## Calculated net spin moment per atom and density of states near the Fermi level for films that contain manganese

This page collects the calculated net spin moment per atom and density of states near the Fermi level of 6 films that contain manganese, obtained with r2SCAN+rVV10 in VASP. Relaxation of the structures was done earlier with PBE, not with the method used here.

```
crystal            crystal structure                     film  net moment per atom (μB)  DOS within 0.2 eV of the Fermi level (states/eV per atom)
MnCrB8(100)                     C2/m                    5.4 Å                     0.279                                                        0.2
Mn3Pt5Re2Sb5(110)                  –  11 Å, Re at the surface                     1.126                                                        0.5
MnNi2Si(110)                       –   8 Å, Mn at the surface                     1.159                                                        0.6
MnPtSb(110)             half-Heusler                    4.4 Å                     1.419                                                        0.7
MnFeNi4Si2(110)                    –   8 Å, Fe at the surface                     1.066                                                        0.6
MnRuP2(010)                   Pmc2_1                    6.1 Å                     0.673                                                        0.6
```

In most cases, a crystal with a larger net spin moment per atom also has a higher density of states near the Fermi level. Not all crystals follow this. Mn3Pt5Re2Sb5(110) has a larger net spin moment per atom than MnRuP2(010) (1.126 μB against 0.673 μB) but a lower density of states near the Fermi level (0.5 states/eV per atom against 0.6 states/eV per atom). The highest density of states near the Fermi level belongs to MnPtSb(110) at 0.7 states/eV per atom, the lowest density of states near the Fermi level to MnCrB8(100) at 0.2 states/eV per atom.